Crystals that contain tungsten: volume per atom and density of states near the Fermi level

The table below lists the volume per atom and density of states near the Fermi level of 9 crystals that contain tungsten, calculated with SOGGA11 in VASP. The mean atomic mass is determined by the formula and does not depend on the calculations.

```
crystal            volume per atom (Å³)  DOS within 0.2 eV of the Fermi level (states/eV per atom)  mean atomic mass (u)
CoPd2W2Si4 (P3m1)                  15.6                                                       0.65                    84
TaWSiC (R3m)                       14.0                                                       0.73                   101
CoPt2W2Si4 (P3m1)                  16.1                                                       0.50                   103
W3MoN4 (P-6m2)                     10.1                                                       0.49                    88
HfWSiC (R3m)                       14.7                                                       0.25                   101
ZrWSiC (R3m)                       14.9                                                       0.32                    79
TiWSiC (R3m)                       13.6                                                       0.70                    68
CoNi2W2Si4 (P3m1)                  14.6                                                       0.40                    73
Al2WMo5 (P-4m2)                    15.2                                                       0.46                    90
```

Knowing the density of states near the Fermi level of a crystal in this table tells us little about its volume per atom.